## Outward shift of the neighbours, maximum atomic spin moment and maximum gap near the Fermi level of gallium vacancies

All outward shift of the neighbours, maximum atomic spin moment and maximum gap near the Fermi level values in the following table come from PBE calculations in VASP. The table covers 10 gallium vacancies.

| crystal | crystal structure | defect | mean outward shift of neighbours (Å) | max. spin moment of an atom (μB) | max. gap near the Fermi level (eV) |
|---|---|---|---|---|---|
| GaInO3 | R3c | Ga vacancy, cell of 39 atoms | 0.22 | 0.36 | 1.49 |
| GaAlN2 | P-4m2 | Ga vacancy, cell of 31 atoms | 0.18 | 0.42 | 1.91 |
| AlGa2InO6 | R3 | Ga vacancy (site 1 of 2), cell of 39 atoms | 0.18 | 0.34 | 2.28 |
| AlGa3InN5 | Cm | Ga vacancy (site 3 of 3), cell of 29 atoms | 0.23 | 0.46 | 0.79 |
| Ga5InN6 | P3m1 | Ga vacancy (site 5 of 5), cell of 35 atoms | 0.27 | 0.47 | 0.27 |
| GaAl3N4 | Pm | Ga vacancy, cell of 31 atoms | 0.16 | 0.43 | 2.66 |
| Al3GaO6 | R-3 | Ga vacancy, cell of 39 atoms | 0.12 | 0.28 | 4.30 |
| Ga3AlN4 | Cm | Ga vacancy (site 3 of 6), cell of 31 atoms | 0.20 | 0.48 | 0.90 |
| AlGaO3 | R32 | Ga vacancy, cell of 39 atoms | 0.15 | 0.41 | 3.44 |
| MgGa4CdO8 | F-43m | Ga vacancy, cell of 27 atoms | 0.23 | 0.43 | 1.74 |

A larger outward shift of the neighbours tends to come with a smaller maximum gap near the Fermi level here, although the pattern is not strict. Compare the Ga vacancy in MgGa4CdO8 with the Ga vacancy in Ga3AlN4: with outward shift of the neighbours values of 0.23 Å and 0.20 Å, the outward shift of the neighbours of the Ga vacancy in MgGa4CdO8 is larger. Its maximum gap near the Fermi level, however, is larger, at 1.74 eV against 0.90 eV. I split the table into the 7 crystals that contain aluminium and the remaining ones. Their mean outward shifts of the neighbours are 0.17 Å and 0.24 Å. The outward shift of the neighbours ranges from 0.12 Å for the Ga vacancy in Al3GaO6 up to 0.27 Å for the Ga vacancy in Ga5InN6.